### Calculated change in volume per atom, distance to the site's neighbours and maximum gap near the Fermi level of point defects in crystals that contain oxygen

For 8 point defects in crystals that contain oxygen, the change in volume per atom, distance to the site's neighbours and maximum gap near the Fermi level were calculated with PBEsol using VASP, and the results are collected in the table below.

```
crystal	crystal structure	defect	change in volume (%)	mean distance to neighbours (Å)	max. gap near the Fermi level (eV)
Sr2In2O5	Ima2	S-doped, cell of 36 atoms	2.45	2.450	1.0
NaRhO2	R-3m	25% Ca	1.62	2.360	1.1
MgZn2O3	R3	Al-doped, cell of 24 atoms	0.05	1.803	1.3
KNbO3	Amm2	25% W, −1% biaxial strain in the (100) plane	-0.36	1.947	1.5
BaSrTi2O6	R3m	Sb-doped, cell of 30 atoms	1.18	1.989	2.2
AlGaO3	C2/m	25% Si	1.00	1.666	3.1
Mg4ZnO5	C2/m	Al-doped, cell of 30 atoms	1.40	1.976	3.1
Mg2SiO4	spinel	12.5% Ga	1.51	1.861	4.7
```

- The largest change in volume per atom in the table belongs to S-doped Sr2In2O5, at 2.45 %, and the smallest to KNbO3 with 25% W, at -0.36 %.
- On the whole, the distance to the site's neighbours tends to rise with the change in volume per atom.
- AlGaO3 with 25% Si and KNbO3 with 25% W go against this tendency. AlGaO3 with 25% Si has the larger change in volume per atom (1.00 % against -0.36 %), yet its distance to the site's neighbours is smaller (1.666 Å against 1.947 Å).